Calculated Fermi velocity and elastic constant C44 of crystals that contain cobalt

Using the unnamed code, the Fermi velocity and elastic constant C44 of 8 crystals that contain cobalt were calculated with LDA. The results are tabulated below.

```
crystal,mean Fermi velocity (×10⁵ m/s),C44 (GPa)
MnGaCo2 (Heusler),1.88,167
AlCo2Mo (Heusler),2.09,121
MnCo2Sb (Heusler),2.52,110
LaCo2Ge (R-3m),2.87,23
FeCo (CsCl type),3.31,156
Sc2AlCo (P4/mmm),3.48,63
Sc2GaCo (P4/mmm),3.74,60
Al3Co (P4/mmm),5.81,8
```

In general, the Fermi velocity is lower where the elastic constant C44 is higher. Not all crystals follow this pattern. For FeCo, the elastic constant C44 is 156 GPa and thus higher than the 110 GPa of MnCo2Sb, while the Fermi velocity of FeCo (3.31 ×10⁵ m/s) is higher than that of MnCo2Sb (2.52 ×10⁵ m/s). The elastic constant C44 is highest for MnGaCo2 and lowest for Al3Co, with values of 167 GPa and 8 GPa respectively.